Here we have 10 crystals that contain titanium, and for each of them the transverse speed of sound, Fermi velocity and density of states near the Fermi level as calculated with LDA. The calculations were run in Quantum ESPRESSO.

```
crystal    structure  transverse speed of sound (km/s)  mean Fermi velocity (×10⁵ m/s)  DOS within 0.2 eV of the Fermi level (states/eV per atom)
TiRu       CsCl type                              3.64                            7.52                                                       0.26
TiN        rock salt                              6.10                            7.43                                                       0.39
TiRe       CsCl type                              2.61                            6.77                                                       0.69
TiAlN2        P4/mmm                              6.47                            6.74                                                       0.25
TiTc       CsCl type                              3.18                            6.30                                                       0.79
Ti2CN         P4/mmm                              6.43                            6.15                                                       0.30
TiN      zinc blende                              4.43                            5.11                                                       0.43
TiIr3     Cu3Au type                              3.22                            5.05                                                       0.66
TiAs       rock salt                              3.43                            4.57                                                       0.73
Ti2PtW        P4/mmm                              2.61                            4.04                                                       0.60
```

If we compare the density of states near the Fermi level with the transverse speed of sound, the one generally rises as the other falls, though not in every case. One exception is TiAs compared with Ti2PtW. Although the density of states near the Fermi level of TiAs is higher, at 0.73 states/eV per atom against 0.60 states/eV per atom, its transverse speed of sound of 3.43 km/s is higher than the 2.61 km/s of Ti2PtW. Averaged over the 4 crystals that contain nitrogen, the transverse speed of sound comes to 5.86 km/s. For the remaining crystals the mean is 3.12 km/s.